# Calculated change in volume per atom, distance to the site's neighbours and density of states near the Fermi level for point defects in crystals that contain tungsten

Below are the change in volume per atom, distance to the site's neighbours and density of states near the Fermi level for 11 point defects in crystals that contain tungsten, calculated with LDA as implemented in VASP 6.6.1.

| crystal | crystal structure | defect | change in volume (%) | mean distance to neighbours (Å) | DOS within 0.4 eV of the Fermi level (states/eV per atom) |
|---|---|---|---|---|---|
| WMoTe4 | P2_1/m | 12.5% Sb | -2.648 | 2.7285 | 0.344 |
| NbWSe2S2 | P-6m2 | 25% As | -0.862 | 2.7601 | 0.411 |
| TaWN2 | P3m1 | 25% Mo | 0.144 | 2.0437 | 0.603 |
| TaCo6W | P-6m2 | 8.33% Ni, +0.75% biaxial strain in the (0001) plane | 0.163 | 2.5079 | 0.884 |
| AlW3C2 | P6_3/mmc | 25% In | 1.392 | 2.9966 | 0.604 |
| Re3W4 | I4mm | 25% Ta | 1.410 | 2.7439 | 0.765 |
| WMoN2 | P3m1 | 12.5% Sn | 2.144 | 2.3720 | 0.358 |
| TaWSe2S2 | P3m1 | Sb-doped, cell of 24 atoms | 2.248 | 2.8497 | 0.354 |
| WMo3N4 | P-3m1 | Sb-doped, cell of 32 atoms | 2.442 | 2.3698 | 0.384 |
| HfWN | P31m | P-doped, cell of 27 atoms | 3.651 | 2.5293 | 0.360 |
| TiTaW2 | P2/m | 25% Bi | 6.036 | 2.9916 | 0.783 |

Of all the entries, AlW3C2 with 25% In shows the largest distance to the site's neighbours (2.9966 Å) and TaWN2 with 25% Mo the smallest (2.0437 Å). In this table the distance to the site's neighbours and the density of states near the Fermi level show no clear relation to each other.